Calculated change in volume per atom and maximum gap near the Fermi level of point defects in crystals that contain silicon

For 9 point defects in crystals that contain silicon, the change in volume per atom and maximum gap near the Fermi level given in the table were obtained from PBE calculations performed with VASP.

```
crystal     crystal structure                                                                defect  change in volume (%)  max. gap near the Fermi level (eV)
Si3Ge2                    R3m                                                               5.56% B                −3.058                                0.53
Si2Ge3SnN8                 Pm                                                               12.5% C                 1.885                                0.88
Si4SnC5                   R3m                                            Ga-doped, cell of 40 atoms                −1.758                                1.06
Si3Ge3N8                   Cc                                            Sb-doped, cell of 28 atoms                 2.861                                1.23
SiC                    P6_3mc  Sb-doped, +1.2% biaxial strain in the (0001) plane, cell of 32 atoms                 1.030                                1.98
SiGe3O8                  P2/m                                                              16.7% Al                −0.485                                2.38
HfSiO4                   Cmmm                                                              12.5% Cl                12.711                                2.60
Si3N4                   I-43d                                                               12.5% O                 1.886                                3.04
SiO2                     C2/c                                            Sn-doped, cell of 24 atoms                 6.705                                3.76
```

A larger change in volume per atom is mostly found in crystals whose maximum gap near the Fermi level is also larger. This trend does not hold for every pair, however. Of SiGe3O8 with 16.7% Al and Si2Ge3SnN8 with 12.5% C, SiGe3O8 with 16.7% Al has the larger maximum gap near the Fermi level (2.38 eV against 0.88 eV), yet its change in volume per atom (−0.485 %) is smaller than that of Si2Ge3SnN8 with 12.5% C (1.885 %). The maximum gap near the Fermi level is largest for Sn-doped SiO2 (3.76 eV) and smallest for Si3Ge2 with 5.56% B (0.53 eV). Averaged over the 3 crystals that contain oxygen, the maximum gap near the Fermi level is 2.91 eV, compared with 1.45 eV for the others.